**Table of point defects in crystals that contain iridium with their change in volume per atom, distance to the site's neighbours and density of states near the Fermi level**

Here are 12 point defects in crystals that contain iridium with their change in volume per atom, distance to the site's neighbours and density of states near the Fermi level. The values come from r2SCAN calculations run in VASP 6.6.1.

| crystal | crystal structure | defect | change in volume (%) | mean distance to neighbours (Å) | DOS within 0.4 eV of the Fermi level (states/eV per atom) |
|---|---|---|---|---|---|
| ScIr2 | cubic Laves | Lu-doped, cell of 24 atoms | 0.563 | 3.12 | 0.75 |
| Ta2NbIr | Heusler | 12.5% Pd | 0.213 | 2.82 | 0.52 |
| InIr3 | Cu3Au type | Zn-doped, cell of 32 atoms | -1.031 | 2.74 | 0.93 |
| VIr3 | Cu3Au type | W-doped, cell of 32 atoms | 0.649 | 2.72 | 0.59 |
| IrSn2 | fluorite | 12.5% Ge | -2.382 | 2.66 | 0.43 |
| NiPtIr2Si4 | Pm | Au-doped, cell of 32 atoms | 0.658 | 2.64 | 0.22 |
| V3Ir | Pm-3n | 12.5% Ni | -0.791 | 2.64 | 0.79 |
| Pt2Ir2Si3Ge | Pm | 16.7% As | 1.483 | 2.63 | 0.18 |
| LaIrSi3 | I4mm | 6.67% Al | 0.678 | 2.63 | 0.29 |
| TaIrSi | Pnma | 12.5% Ga | 0.667 | 2.62 | 0.31 |
| LiGa2Ir | Heusler | Ge-doped, cell of 32 atoms | 0.257 | 2.59 | 0.36 |
| Ir3S8 | R-3 | Se-doped, cell of 33 atoms | 1.029 | 2.42 | 0.26 |

The largest change in volume per atom here belongs to Pt2Ir2Si3Ge with 16.7% As, at 1.483 %. The smallest change in volume per atom belongs to IrSn2 with 12.5% Ge, at -2.382 %. Crystals with a larger change in volume per atom mostly have a lower density of states near the Fermi level, though not in every case. One exception is Lu-doped ScIr2 compared with IrSn2 with 12.5% Ge: the change in volume per atom of Lu-doped ScIr2 is larger (0.563 % against -2.382 %), but its density of states near the Fermi level is higher, at 0.75 states/eV per atom against 0.43 states/eV per atom.